# Density and elastic constant C33 across crystals that contain copper

The table below lists density and elastic constant C33 for 12 crystals that contain copper. All values were calculated with PET-OMat-S in UPET 0.3.1.

```
crystal,density (g/cm³),C33 (GPa)
Al6CuIrMo (I4mm),5.467,146.36
GaCu2BiSe4 (I-4),5.888,72.32
Cu2HgSiSe4 (I-4),5.973,75.50
Ti3NbCu2 (P4/mmm),6.451,147.21
CuBiSe2 (R3m),6.494,66.21
AlCoCu2 (P4mm),7.425,191.90
CaHfCu10 (P6/mmm),8.212,198.71
Al2Cu2Pt (R3m),8.895,250.32
Co3Cu3Sn2 (R3m),9.180,206.01
NiCu4Ag2 (I4mm),9.399,131.30
TaAlCoCu (P4mm),10.198,215.88
Al4CuPt3 (R3),10.766,232.35
```

Crystals with a higher density mostly have a higher elastic constant C33 as well. It is a tendency, not a strict rule. CuBiSe2 is one case that doesn't fit. Its density of 6.494 g/cm³ is higher than the 5.467 g/cm³ of Al6CuIrMo. Its elastic constant C33 of 66.21 GPa is lower than the 146.36 GPa of Al6CuIrMo. The highest elastic constant C33 belongs to Al2Cu2Pt, with 250.32 GPa. The lowest belongs to CuBiSe2, with 66.21 GPa. The mean elastic constant C33 is 71.34 GPa for the 3 crystals that contain selenium. It is 191.12 GPa for all others. These results do not tell us which of the crystals can be made. Some have never been made and exist only on paper.